## A data brief on crystals that contain gallium: transverse speed of sound and effective electron mass

For 14 crystals that contain gallium, the transverse speed of sound and effective electron mass were calculated with LDA, using VASP, and are listed in the table.

```
crystal	transverse speed of sound (km/s)	electron mass (mₑ)
GaB2PN2 (I-4m2)	6.212	0.402
Sc5GaN6 (P-62m)	4.137	0.422
AlGaIn2O6 (R3)	3.656	0.238
GaP (zinc blende)	3.622	0.313
AlGaIn2N4 (Pm)	3.598	0.139
Ba2ScGaO4F2 (I4/mmm)	3.596	0.497
Al2Ga2InP5 (Imm2)	3.543	0.343
YScGaInN4 (P2/m)	3.526	0.467
Al3Ga3As5P (P3m1)	3.177	0.076
Ga3As2P (P3m1)	3.099	0.060
Ga3InSbP3 (R3m)	2.881	0.106
LuGaO3 (R3c)	2.847	0.380
GaInCu2O4 (P2/m)	2.772	0.492
YGaN2 (P3m1)	2.640	0.156
```

Among these crystals, Ba2ScGaO4F2 has the largest effective electron mass (0.497 mₑ) and Ga3As2P the smallest (0.060 mₑ). Across these entries, the transverse speed of sound and the effective electron mass vary without an evident pattern between them. The transverse speed of sound of GaP, 3.622 km/s, is close to the 3.596 km/s of Ba2ScGaO4F2. Their values of the effective electron mass are well apart, 0.313 mₑ and 0.497 mₑ.